## Calculated surface energy and mean nearest-neighbour distance of films with (11-20) faces

In the following table I have gathered the surface energy and mean nearest-neighbour distance of 13 films with (11-20) faces, which were obtained from PET-OMAD-S calculations carried out in UPET.

```
crystal	crystal structure	film	surface energy (J/m²)	mean nearest-neighbour distance (Å)
Ge3C(11-20)	P6_3mc	3.7 Å	0.5	2.011
Al2AsP(11-20)	R3m	9.9 Å	0.9	2.377
Si7Pb(11-20)	R3m	9.9 Å	1.1	2.380
TaMoCN(11-20)	P-6m2	7.2 Å	1.5	2.051
HfSi(11-20)	NiAs type	3.7 Å	1.6	2.623
HfTi2(11-20)	P-6m2	4.7 Å	1.7	2.709
NaCoO2(11-20)	R-3m	5.9 Å	1.8	1.958
WN(11-20)	WC type	10.0 Å	1.9	2.128
YAlInN3(11-20)	P3m1	4.8 Å	2.0	2.086
CuPt(11-20)	R-3m	9.6 Å	2.1	2.568
RhRu(11-20)	R-3m	8.0 Å	2.9	2.549
Nb2WCN2(11-20)	P3m1	4.4 Å	3.1	2.068
ZrTaC2(11-20)	R-3m	6.4 Å	3.5	2.103
```

In this table, the mean nearest-neighbour distance and the surface energy do not seem to be related in any clear way. Although the mean nearest-neighbour distance of YAlInN3(11-20) (2.086 Å) is almost equal to that of ZrTaC2(11-20) (2.103 Å), the two crystals differ clearly in surface energy, with 2.0 J/m² and 3.5 J/m². Of all the crystals in the table, HfTi2(11-20) has the largest mean nearest-neighbour distance at 2.709 Å, while NaCoO2(11-20) has the smallest mean nearest-neighbour distance at 1.958 Å.